Computed maximum gap near the Fermi level and substitution energy for silicon-doped crystals that contain nitrogen

Using GPAW at the PBEsol level, I obtained the maximum gap near the Fermi level and substitution energy for 8 silicon-doped crystals that contain nitrogen, as tabulated below.

| crystal | crystal structure | defect | max. gap near the Fermi level (eV) | substitution energy (eV) |
|---|---|---|---|---|
| Al5InN6 | P3m1 | Si-doped, cell of 48 atoms | 0.43 | 5.4 |
| AlB5N6 | R3 | Si-doped, cell of 48 atoms | 2.27 | 11.0 |
| Al2B3N5 | R3m | Si-doped, cell of 40 atoms | 2.61 | 1.4 |
| AlBN2 | P-4m2 | Si-doped, −1% biaxial strain in the (001) plane, cell of 32 atoms | 2.96 | 1.7 |
| Al3InN4 | P3m1 | Si-doped, cell of 32 atoms | 1.16 | 1.5 |
| BN | Cmc2_1 | Si-doped, +1% biaxial strain in the (11-20) plane, cell of 32 atoms | 2.78 | 11.1 |
| Ge3N4 | P31c | Si-doped, cell of 28 atoms | 2.39 | −2.3 |
| InAlN2 | P3m1 | Si-doped, cell of 36 atoms | 0.23 | 4.6 |

I find no clear relation between the substitution energy and the maximum gap near the Fermi level in this set. The energies I report are for neutral defects, where the exchanged atoms come from or go to the pure elements.